Table of band gap, lattice parameter a and density for crystals of space group P3m1 that contain sulfur

Listed below are the calculated band gap, lattice parameter a and density of 10 crystals of space group P3m1 that contain sulfur. All values come from PBEsol calculations carried out in ABINIT 10.8.3.

```
crystal       band gap (eV)  a (Å)  density (g/cm³)
Mg2Cd2SeS3              1.2   4.12            3.803
MgCd2S3                 1.5   4.08            3.982
MgCdSeS                 1.6   4.17            4.053
Zn3CdSe2S2              1.2   3.96            4.980
Zn2TeS                  0.2   4.04            5.134
Cd2TeS                  0.0   4.35            5.449
Zn3HgSe2S2              0.7   3.97            5.765
Zn2Pb2TeSe2S            0.5   4.07            6.080
Zn2Hg2TeSe2S            0.0   4.16            6.782
Hg2TeS                  0.0   4.38            7.768
```

Crystals with a larger band gap tend to have a lower density. An exception is found in MgCdSeS and Mg2Cd2SeS3: although the band gap of MgCdSeS is larger (1.6 eV against 1.2 eV), its density is higher than that of Mg2Cd2SeS3 (4.053 g/cm³ against 3.803 g/cm³). Separating the 5 crystals that contain tellurium from the rest gives a mean band gap of 0.1 eV for the former and 1.2 eV for the latter.